**Density, band gap and volume per atom of crystals of two elements**

Here we look at 10 crystals of two elements. For each of them the table gives the density, band gap and volume per atom, calculated with r2SCAN+D3(BJ) in VASP 6.6.1.

| crystal | structure | density (g/cm³) | band gap (eV) | volume per atom (Å³) |
|---|---|---|---|---|
| MoN | P6_3/mmc | 9.193 | 0.0 | 9.931 |
| HgSe | zinc blende | 7.951 | 0.0 | 29.193 |
| LaN | rock salt | 6.895 | 0.2 | 18.414 |
| InTe | rock salt | 6.795 | 0.0 | 29.621 |
| In2Te3 | C2/m | 6.584 | 0.0 | 30.893 |
| ZnSe | P6_222 | 5.926 | 1.3 | 20.223 |
| WSe3 | P-42_1m | 4.919 | 0.5 | 35.511 |
| AsI3 | P6_3 | 4.605 | 2.2 | 41.072 |
| SiO2 | CdI2 type | 3.573 | 7.2 | 9.307 |
| GeS2 | I-42d | 3.244 | 2.9 | 23.330 |

Crystals with a higher density tend to have a smaller band gap. The tendency is not without exceptions. Compare LaN with In2Te3: the density of LaN, 6.895 g/cm³, is higher than the 6.584 g/cm³ of In2Te3, and yet the band gap of LaN, 0.2 eV, is larger than that of In2Te3, 0.0 eV. Of all the crystals listed, MoN has the highest density, at 9.193 g/cm³. The lowest density belongs to GeS2, at 3.244 g/cm³.